# Formation energy, mean nearest-neighbour distance and minimum direct gap for crystals that contain silicon, as calculated

For 10 crystals that contain silicon, the table gives the formation energy, mean nearest-neighbour distance and minimum direct gap. These are calculated values, obtained with r2SCAN in VASP. The mean atomic mass column is read off the formula of each crystal and was not calculated.

| crystal | structure | formation energy (eV/atom) | mean atomic mass (u) | mean nearest-neighbour distance (Å) | minimum direct gap (eV) |
|---|---|---|---|---|---|
| ZrSiO4 | P2_1/c | -3.182 | 30.55 | 1.822 | 3.2 |
| MgSiSnO5 | Amm2 | -2.398 | 31.39 | 1.864 | 3.2 |
| ZrHfSi2O8 | Immm | -3.172 | 37.82 | 1.846 | 2.2 |
| ZnSiO3 | Cm | -2.216 | 28.29 | 1.736 | 1.4 |
| NbRhSi | half-Heusler | -0.737 | 74.63 | 2.545 | 1.1 |
| Si8Ge7C | C2 | 0.075 | 46.57 | 2.242 | 0.7 |
| Ag2HgSiTe3S | Cm | -0.202 | 107.41 | 2.460 | 0.6 |
| HfSiO4 | P4/mmm | -2.602 | 45.10 | 2.055 | 0.6 |
| Zn2SiSnSb4 | I-4 | -0.057 | 95.57 | 2.645 | 0.6 |
| Si3Sn | P2/m | 0.122 | 50.74 | 2.418 | 0.5 |

In most of the table, the minimum direct gap falls as the mean atomic mass rises, so that a higher mean atomic mass tends to come with a smaller minimum direct gap. NbRhSi and HfSiO4 go against the tendency. Although the mean atomic mass of NbRhSi is higher (74.63 u versus 45.10 u), its minimum direct gap is larger than that of HfSiO4 (1.1 eV versus 0.6 eV). A further exception is found for MgSiSnO5 and ZnSiO3. The mean atomic mass of MgSiSnO5 is higher (31.39 u against 28.29 u), but its minimum direct gap of 3.2 eV is larger than the 1.4 eV of ZnSiO3. The 5 crystals that contain oxygen have a mean minimum direct gap of 2.1 eV, the others one of 0.7 eV.